Crystals of three elements: band gap and electronic permittivity

What follows is a table of 14 crystals of three elements, each given with its band gap and electronic permittivity. None of these figures was measured: they come from calculations with LDA, carried out in VASP 6.6.1. The crystal structures used here had previously been relaxed with PBE.

```
crystal,structure,band gap (eV),electronic relative permittivity
ScAlN2,P3m1,3.083,5.943
Mg4Te3Se,P3m1,1.755,5.471
Rb2HfCl6,Fm-3m,3.938,2.816
NaLi3F4,Pm-3m,7.341,2.017
K2HfCl6,Fm-3m,3.862,2.880
MgBe3O4,P3m1,4.581,3.136
Na3LiF4,Pm-3m,6.107,1.925
MgSiO3,R3c,4.902,3.394
CaClF,P4/nmm,5.435,3.112
Ba3CaBr8,Pm-3m,3.564,3.409
Ba3CaF8,Pm-3m,5.688,2.363
ScAlP2,P3m1,1.514,9.197
YSc2F9,P-3m1,6.291,2.155
Al2AsP,R3m,1.305,9.038
```

A larger band gap usually goes along with a lower electronic permittivity, although the pattern is not strict. The trend fails for MgSiO3 against K2HfCl6: MgSiO3 leads in band gap (4.902 eV against 3.862 eV), but its electronic permittivity is higher (3.394 against 2.880). The electronic permittivity ranges from 1.925 for Na3LiF4 to 9.197 for ScAlP2. Averaged over the 3 crystals that contain aluminium, the electronic permittivity is 8.059. For the remainder, the average is 2.971.

Band gaps calculated with LDA are usually smaller than those measured.